### Crystals that contain hydrogen with their computed band gaps

For 13 crystals that contain hydrogen, the table gives the band gaps. These are calculated values, obtained with SCAN in GPAW. Be aware that the structures were not relaxed with the same method. The relaxation was done earlier with PBEsol. No calculation is behind the mean atomic mass. It is fixed by the composition given in the formula.

| crystal | mean atomic mass (u) | band gap (eV) |
|---|---|---|
| ZrH (P4_2/mmc) | 46.1 | 0.000 |
| NiH (P4_2/mmc) | 29.9 | 0.000 |
| SrAuH3 (cubic perovskite) | 57.5 | 0.000 |
| MoH (P4_2/mmc) | 48.5 | 0.000 |
| SrCuH3 (cubic perovskite) | 30.8 | 0.000 |
| SrInH3 (cubic perovskite) | 41.1 | 0.000 |
| SrGaSnH (P3m1) | 69.3 | 0.578 |
| SrGaGeH (P3m1) | 57.7 | 0.662 |
| KSrH3 (cubic perovskite) | 25.9 | 2.230 |
| Ca2HN (R-3m) | 23.8 | 2.277 |
| CsNaMnH6 (F-43m) | 24.1 | 3.361 |
| Na2HF (P4/mmm) | 16.5 | 4.160 |
| K2MgH2F2 (I4/mmm) | 20.4 | 5.223 |

There is a general tendency for a larger band gap to go with a lower mean atomic mass. Do not expect it to hold for every pair. Compare SrGaGeH with NiH. The band gap is 0.662 eV for SrGaGeH and 0.000 eV for NiH, so SrGaGeH has the larger band gap. Even so, its mean atomic mass is higher: 57.7 u against 29.9 u.